Crystals of space group Imm2 that contain arsenic, density and mean nearest-neighbour distance

I ran PET-OMat-S calculations in UPET 0.3.1 on 12 crystals of space group Imm2 that contain arsenic to get their density and mean nearest-neighbour distance. The table gives the results. The column with mean atomic mass is taken from the formula, not from any calculation.

| crystal | mean atomic mass (u) | density (g/cm³) | mean nearest-neighbour distance (Å) |
|---|---|---|---|
| Al3AsP2 | 36.30 | 2.8 | 2.40 |
| Al7As6P | 47.81 | 3.4 | 2.45 |
| Al2InAsP2 | 50.94 | 3.6 | 2.43 |
| Al3In2AsP4 | 50.94 | 3.6 | 2.43 |
| Ga3AsP2 | 57.67 | 4.4 | 2.40 |
| Al2InSb2As | 81.20 | 4.5 | 2.59 |
| Al2Ga3Sb4As | 82.51 | 4.7 | 2.64 |
| In3AsP2 | 80.22 | 4.8 | 2.60 |
| Ga3SbAsP | 72.80 | 4.9 | 2.50 |
| AlIn4Sb4As | 104.82 | 5.2 | 2.77 |
| Ga3Sb2As | 87.94 | 5.2 | 2.56 |
| TaNbAs2 | 105.92 | 9.9 | 2.63 |

As a rule, a higher mean atomic mass goes with a higher density in this table. Compare Al2InSb2As with Ga3SbAsP: the first has the higher mean atomic mass (81.20 u against 72.80 u) and still the lower density (4.5 g/cm³ against 4.9 g/cm³). The lower density of Al2InSb2As compared with Ga3SbAsP is explained by the room its atoms take up, 29.80 Å³ per atom against 24.77 Å³. That more than makes up for their greater mass.